# Comparing maximum shift of a host atom and maximum gap near the Fermi level across lithium interstitials in crystals that contain oxygen

We calculated the maximum shift of a host atom and maximum gap near the Fermi level of 11 lithium interstitials in crystals that contain oxygen with PBEsol. The calculations were run in VASP 6.6.1. The results are in the table.

```
crystal,crystal structure,defect,max. shift of a host atom (Å),max. gap near the Fermi level (eV)
MgO,wurtzite,"Li interstitial, cell of 49 atoms",0.226,3.299
SiO2,P4_2/mnm,"Li interstitial, +1.5% biaxial strain in the (001) plane, cell of 25 atoms",0.164,5.137
MgMnO3,R-3,"Li interstitial, cell of 41 atoms",0.134,1.639
ZnO,rock salt,"Li interstitial, cell of 33 atoms",0.318,0.809
Si3GeO8,C2,"Li interstitial, cell of 25 atoms",0.229,3.992
InGaZnO4,R3m,"Li interstitial, cell of 29 atoms",0.112,1.146
NaLiNb2O6,R3,"Li interstitial, cell of 41 atoms",0.421,2.597
AlInCu2O4,R-3m,"Li interstitial, cell of 33 atoms",0.294,0.352
ZnAl2O4,spinel,"Li interstitial, cell of 29 atoms",0.307,3.913
LiNbO3,R3c,"Li interstitial, cell of 41 atoms",0.428,2.924
Al2O3,R-3c,"Li interstitial, cell of 41 atoms",0.227,6.014
```

The largest maximum gap near the Fermi level belongs to the Li interstitial in Al2O3, with 6.014 eV. The smallest maximum gap near the Fermi level belongs to the Li interstitial in AlInCu2O4, with 0.352 eV. The maximum gap near the Fermi level does not tell us much about the maximum shift of a host atom in this table. There is no clear pattern.